# Crystals of space group P6_3/mmc compared by elastic constant C44, density and volume per atom

These 13 crystals of space group P6_3/mmc are listed with their elastic constant C44, density and volume per atom, which we calculated with PBEsol in VASP 6.6.1.

```
crystal  C44 (GPa)  density (g/cm³)  volume per atom (Å³)
Co2Mo        105.3           10.261                11.534
Ni2Sn         30.1            9.707                13.462
LiAuSn         9.1            9.437                18.923
LiTaTe2       35.7            8.368                21.980
Nb2AsC       183.6            8.071                14.029
Nb2SN         67.7            7.298                13.190
InCuO2        17.2            6.380                13.687
CaAgAs        28.6            5.688                21.688
Cs2Te          7.1            4.714                46.195
LaAl3C3      127.7            4.563                13.304
NaLiS2         0.2            2.045                19.095
Mg3Be         23.4            1.860                18.286
CsNa2          2.5            1.836                53.926
```

The highest elastic constant C44 belongs to Nb2AsC, at 183.6 GPa, and the lowest elastic constant C44 to NaLiS2, at 0.2 GPa. Crystals with a larger volume per atom tend to have a lower elastic constant C44, though not in every case. LiTaTe2 breaks this: its volume per atom is larger than that of InCuO2, 21.980 Å³ against 13.687 Å³, yet its elastic constant C44 is higher, 35.7 GPa against 17.2 GPa. Compare Nb2AsC with Nb2SN as well. The volume per atom is larger for Nb2AsC, 14.029 Å³ against 13.190 Å³, yet the elastic constant C44 of Nb2AsC is higher: 183.6 GPa against 67.7 GPa for Nb2SN. The volume per atom barely separates Ni2Sn (13.462 Å³) from LaAl3C3 (13.304 Å³). The elastic constant C44 does: 30.1 GPa against 127.7 GPa.